We calculate the bulk modulus, longitudinal speed of sound and Poisson's ratio of 16 crystals that contain aluminium. We use SevenNet-l3i5 and run the calculations in SevenNet. The table below shows the results. The column of mean atomic mass needs no calculation. The formula determines it.

| crystal | structure | bulk modulus (GPa) | mean atomic mass (u) | longitudinal speed of sound (km/s) | Poisson's ratio |
|---|---|---|---|---|---|
| AlGa3PN3 | Pm | 119.19 | 38.64 | 6.356 | 0.30 |
| Al3BSb3As | R3m | 59.34 | 66.49 | 4.654 | 0.31 |
| Ti2TaNbAl12 | Pmmm | 123.56 | 43.34 | 6.157 | 0.37 |
| MgSc3ZnAlO8 | R3m | 148.56 | 27.11 | 7.936 | 0.29 |
| Al3CuAg | P3m1 | 84.52 | 50.47 | 4.607 | 0.41 |
| AlP | zinc blende | 86.06 | 28.98 | 7.818 | 0.29 |
| Al5InSb2As4 | C222 | 58.02 | 66.08 | 4.715 | 0.32 |
| TiNbAlC | P-6m2 | 150.95 | 44.94 | 6.835 | 0.30 |
| Al6NiRh2Ru3 | Immm | 205.86 | 60.80 | 6.218 | 0.36 |
| AlCoCu | half-Heusler | 137.07 | 49.82 | 5.243 | 0.44 |
| YScAl2N4 | P2/m | 184.37 | 30.48 | 7.574 | 0.34 |
| Ba2AlSbO6 | P4/mmm | 137.35 | 51.94 | 6.441 | 0.21 |
| Sc2AlInN4 | P2/m | 185.00 | 35.97 | 7.467 | 0.30 |
| Al6CuW | P4/mmm | 121.20 | 51.16 | 5.220 | 0.40 |
| AlGa4InP6 | P3m1 | 68.74 | 50.54 | 5.523 | 0.27 |
| AlGa5SbN5 | Cm | 53.08 | 47.28 | 4.059 | 0.29 |

Crystals with a higher bulk modulus mostly have a higher longitudinal speed of sound as well. An exception is Al6NiRh2Ru3 against AlP: Al6NiRh2Ru3 has the higher bulk modulus of the two (205.86 GPa against 86.06 GPa), yet its longitudinal speed of sound of 6.218 km/s is lower than that of AlP (7.818 km/s). Group the crystals. Those that contain scandium (3 of them) average 172.64 GPa in bulk modulus. The remaining ones average 108.07 GPa. The bulk modulus ranges from 53.08 GPa for AlGa5SbN5 to 205.86 GPa for Al6NiRh2Ru3.